## Crystals that contain magnesium: band gap, mean nearest-neighbour distance and density

We calculated band gap, mean nearest-neighbour distance and density for 10 crystals that contain magnesium. The method was PBEsol+D3. The program was SIESTA 5.4.2. The results are listed below. The mean atomic mass is not a result of the calculations. It follows from the formula.

\begin{tabular}{lrrrr}
\hline
crystal & band gap (eV) & mean atomic mass (u) & mean nearest-neighbour distance (Å) & density (g/cm³) \\
\hline
Mg6SiGeSn (Imm2) & 0.17 & 40.6 & 2.760 & 3.0 \\
Ca2MgCdI2N2 (Cmm2) & 0.63 & 62.3 & 2.338 & 4.1 \\
Mg3Zn3Se4O2 (R32) & 0.00 & 51.4 & 2.262 & 4.4 \\
MgO (rock salt) & 4.61 & 20.2 & 2.106 & 3.6 \\
MgZnO2 (I4\_1/amd) & 2.10 & 30.4 & 2.093 & 5.4 \\
NaLiMg2F6 (Amm2) & 6.85 & 19.3 & 2.021 & 3.1 \\
MgZnO2 (Cm) & 1.89 & 30.4 & 1.967 & 4.3 \\
MgZn7O8 (R3m) & 0.96 & 38.1 & 1.961 & 5.4 \\
BaLi2MgP2O8 (P-3) & 5.93 & 26.1 & 1.742 & 4.0 \\
MgCO3 (R-3c) & 4.93 & 16.9 & 1.457 & 3.0 \\
\hline
\end{tabular}

Crystals with a larger band gap mostly have a lower mean atomic mass. Ca2MgCdI2N2 and Mg6SiGeSn are one exception to this. The band gap of Ca2MgCdI2N2 is larger (0.63 eV against 0.17 eV). Its mean atomic mass is higher (62.3 u against 40.6 u). The 4 crystals that contain zinc have a mean band gap of 1.24 eV. The others have a mean of 3.85 eV.